We calculated density of states near the Fermi level and change in volume per atom for 13 point defects in crystals that contain tellurium with r2SCAN, using VASP, and put the results in the table below.

```
crystal,crystal structure,defect,DOS within 0.4 eV of the Fermi level (states/eV per atom),change in volume (%)
RhTe2,Pa-3,"As-doped, cell of 24 atoms",0.59,-1.57
PdTeSe,P3m1,"C-doped, cell of 27 atoms",0.43,-1.34
GaIn2Te2Se,P3m1,"Zn-doped, cell of 24 atoms",0.36,-1.14
PdTe,NiAs type,"Se-doped, cell of 32 atoms",0.50,-0.90
PdTe2,CdI2 type,"Pt-doped, cell of 27 atoms",0.43,0.32
FeTe2,Pnnm,12.5% Co,0.47,0.39
InTe,rock salt,"Pb-doped, cell of 32 atoms",0.43,1.03
Cu3PTe4,I-42m,"Zn-doped, cell of 32 atoms",0.28,1.43
CuBiTeO,P4/nmm,12.5% N,0.15,1.49
HfTeO,P3m1,16.7% N,0.12,1.68
RuTe2,Pa-3,12.5% In,0.29,4.16
Mg4CdTe4Se,R-3m,25% Sb,0.18,4.59
ZnCuTeS,R3m,25% Sb,0.41,5.79
```

As-doped RhTe2 has the highest density of states near the Fermi level here, 0.59 states/eV per atom. At the other end is HfTeO with 16.7% N, with 0.12 states/eV per atom. Change in volume per atom and density of states near the Fermi level mostly pull in opposite directions in this table.

ZnCuTeS with 25% Sb and CuBiTeO with 12.5% N don't follow the trend. The change in volume per atom of ZnCuTeS with 25% Sb is 5.79 %, that of CuBiTeO with 12.5% N 1.49 %, yet ZnCuTeS with 25% Sb has the higher density of states near the Fermi level: 0.41 states/eV per atom against 0.15 states/eV per atom. If you split off the 3 crystals that contain palladium, their average density of states near the Fermi level is 0.45 states/eV per atom, compared with 0.33 states/eV per atom for the others.